# Computed minimum direct gap, mean nearest-neighbour distance and density for crystals that contain aluminium

All values in the table were calculated with PBEsol in VASP 6.6.1 and give the minimum direct gap, mean nearest-neighbour distance and density of 10 crystals that contain aluminium.

```
crystal           minimum direct gap (eV)  mean nearest-neighbour distance (Å)  density (g/cm³)
Al2GaAs2P (Cm)                        1.5                                 2.40             3.83
Al4GaInN6 (P3m1)                      1.4                                 1.91             4.57
Al3InP4 (Pmm2)                        1.4                                 2.39             3.08
Al4InAs3P2 (R3m)                      1.1                                 2.43             3.70
AlAgSe2 (P3m1)                        1.0                                 2.54             5.82
AlAuPt2F12 (P-1)                      0.9                                 1.90             6.56
ScAlGaN3 (I4mm)                       0.7                                 2.03             5.20
AlB2P3 (Imm2)                         0.6                                 2.03             2.77
AlGaSbP (Pm)                          0.4                                 2.43             4.27
Al3GaSb2As2 (Pm)                      0.3                                 2.51             4.36
```

Al2GaAs2P has the largest minimum direct gap in the table (1.5 eV), and Al3GaSb2As2 has the smallest minimum direct gap (0.3 eV). Across the table, the mean nearest-neighbour distance gives no clear indication of the minimum direct gap.

The 3 crystals that contain indium have a mean minimum direct gap of 1.3 eV, the others one of 0.8 eV. The mean nearest-neighbour distance of Al4GaInN6 (1.91 Å) is close to that of AlAuPt2F12 (1.90 Å), whereas their minimum direct gap differs clearly, at 1.4 eV and 0.9 eV.